**Calculated density of states near the Fermi level, distance to the site's neighbours, change in volume per atom and substitution energy of selenium-doped crystals**

For this exercise we computed the density of states near the Fermi level, distance to the site's neighbours, change in volume per atom and substitution energy of 12 selenium-doped crystals with PBEsol, using the unnamed plane-wave code, and collected the results in the following table.

```
crystal  crystal structure                      defect  DOS within 0.4 eV of the Fermi level (states/eV per atom)  mean distance to neighbours (Å)  change in volume (%)  substitution energy (eV)
Hf5Te4                I4/m  Se-doped, cell of 27 atoms                                                      0.549                           2.7793                −1.031                      −0.6
ZrTe               WC type  Se-doped, cell of 36 atoms                                                      0.250                           2.8084                −0.891                      −0.7
BaMn2P2             I4/mmm  Se-doped, cell of 25 atoms                                                      0.730                           2.3432                 0.663                       0.3
WP2                   C2/m  Se-doped, cell of 36 atoms                                                      0.308                           2.6850                 0.855                       1.1
Zr2S             CdI2 type  Se-doped, cell of 27 atoms                                                      0.563                           2.6052                 0.970                       1.2
BaZn2P2             I4/mmm  Se-doped, cell of 25 atoms                                                      0.134                           2.6221                 0.976                      −0.4
MgPt5P              P4/mmm  Se-doped, cell of 28 atoms                                                      0.380                           2.4941                 1.412                       2.1
ZrN              rock salt  Se-doped, cell of 54 atoms                                                      0.333                           2.5194                 2.404                       4.4
Nb4O5             P4_2/nmc  Se-doped, cell of 36 atoms                                                      0.324                           2.4141                 3.385                       5.5
Zr2CN                 R-3m  Se-doped, cell of 28 atoms                                                      0.268                           2.5294                 4.403                       3.4
BaRuO3            P6_3/mmc  Se-doped, cell of 30 atoms                                                      0.702                           2.3523                 5.101                       4.1
Ti6CN5                C2/m  Se-doped, cell of 24 atoms                                                      0.402                           2.3732                 6.353                       4.8
```

If you plot the change in volume per atom against the substitution energy, most points follow a rising trend, so a higher substitution energy usually means a larger change in volume per atom. Not every pair follows the trend. Compare Se-doped WP2 and Se-doped BaZn2P2: the substitution energy is 1.1 eV for Se-doped WP2 and −0.4 eV for Se-doped BaZn2P2, while the change in volume per atom is 0.855 % and 0.976 %, so here the change in volume per atom is smaller for the crystal whose substitution energy is higher. The substitution energy is highest for Se-doped Nb4O5, at 5.5 eV, and lowest for Se-doped ZrTe, at −0.7 eV. Grouping the crystals gives the following means for the substitution energy: 4.2 eV for the 3 that contain nitrogen, and 1.4 eV for the remainder. All defects here are neutral, and their energies refer to atoms exchanged with the pure elements.